The table lists maximum shift of a host atom, outward shift of the neighbours and defect formation energy for 12 indium vacancies in crystals that contain arsenic, calculated with PBEsol in VASP.

| crystal | crystal structure | defect | max. shift of a host atom (Å) | mean outward shift of neighbours (Å) | defect formation energy (eV) |
|---|---|---|---|---|---|
| In3AsP2 | I-4m2 | In vacancy (next to 4 P), cell of 29 atoms | 0.23 | −0.23 | 4.1 |
| Ga2InAsP2 | Cm | In vacancy, cell of 35 atoms | 0.30 | −0.26 | 3.8 |
| AlIn6As5P2 | Cm | In vacancy (site 6 of 6), cell of 27 atoms | 0.49 | −0.39 | 3.3 |
| GaInSbAs | R3m | In vacancy, cell of 27 atoms | 0.36 | −0.35 | 3.0 |
| Al3In2SbAs4 | R3m | In vacancy (next to 3 As and 1 Sb), cell of 29 atoms | 0.48 | −0.40 | 3.0 |
| AlInSbAs | P3m1 | In vacancy (next to 4 As), cell of 35 atoms | 0.37 | −0.32 | 2.9 |
| Ga2In3As5 | R3m | In vacancy (site 2 of 3), cell of 29 atoms | 0.47 | −0.43 | 2.8 |
| In2SbAs | R3m | In vacancy (next to 3 As and 1 Sb), cell of 31 atoms | 0.87 | −0.38 | 2.7 |
| GaInAsP | R3m | In vacancy, cell of 27 atoms | 0.57 | −0.45 | 2.5 |
| In4Sb3As | R3m | In vacancy (site 4 of 4), cell of 31 atoms | 0.44 | −0.44 | 2.3 |
| AlIn4Sb3As2 | R3m | In vacancy (site 3 of 4), cell of 29 atoms | 0.61 | −0.56 | 1.8 |
| GaIn4Sb3As2 | R3m | In vacancy (next to 1 As and 3 Sb), cell of 29 atoms | 0.62 | −0.56 | 1.8 |

On the whole, outward shift of the neighbours follows defect formation energy: the higher the defect formation energy, the larger the outward shift of the neighbours, with exceptions. The In vacancy in AlIn6As5P2 and the In vacancy in AlInSbAs go against this: the In vacancy in AlIn6As5P2 has the higher defect formation energy (3.3 eV against 2.9 eV) but the smaller outward shift of the neighbours (−0.39 Å against −0.32 Å). The same holds for the In vacancy in Al3In2SbAs4 and the In vacancy in In2SbAs, with 3.0 eV and 2.7 eV for defect formation energy, and −0.40 Å and −0.38 Å for outward shift of the neighbours. So the In vacancy in Al3In2SbAs4 combines the higher defect formation energy with the smaller outward shift of the neighbours. Mean defect formation energy: 3.4 eV for the 4 crystals that contain phosphorus, 2.5 eV for the others. All defects are neutral, with energies referred to atoms exchanged with the pure elements.